Fluorine interstitials compared by defect formation energy and gap between filled and empty levels

Below are LDA values of defect formation energy and gap between filled and empty levels for 8 fluorine interstitials, obtained with Quantum ESPRESSO.

| crystal | crystal structure | defect | defect formation energy (eV) | gap between filled and empty levels (eV) |
|---|---|---|---|---|
| MgZnO2 | R-3m | F interstitial, cell of 29 atoms | 1.78 | 0.8 |
| ScAlN2 | R3m | F interstitial, cell of 29 atoms | -1.55 | 0.0 |
| SiO2 | P4_12_12 | F interstitial, cell of 25 atoms | 0.25 | 0.3 |
| ZrHf3O8 | P-4m2 | F interstitial, cell of 49 atoms | 0.34 | 0.0 |
| LiNbO3 | R3c | F interstitial, cell of 41 atoms | 0.23 | 0.5 |
| ZnCdO2 | P-4m2 | F interstitial, cell of 33 atoms | -0.87 | 0.0 |
| In4As3P | Pmm2 | F interstitial, cell of 33 atoms | -2.48 | 0.0 |
| LiAlO2 | R-3m | F interstitial, cell of 29 atoms | 2.25 | 1.0 |

The defect formation energy ranges from -2.48 eV for the F interstitial in In4As3P to 2.25 eV for the F interstitial in LiAlO2. Gap between filled and empty levels and defect formation energy tend to increase together across the table. The F interstitial in LiNbO3 and the F interstitial in ZrHf3O8 run against this trend. The gap between filled and empty levels of the F interstitial in LiNbO3 is larger (0.5 eV against 0.0 eV), but its defect formation energy is lower (0.23 eV against 0.34 eV). Energies are given for neutral defects, referenced to the pure elements for exchanged atoms.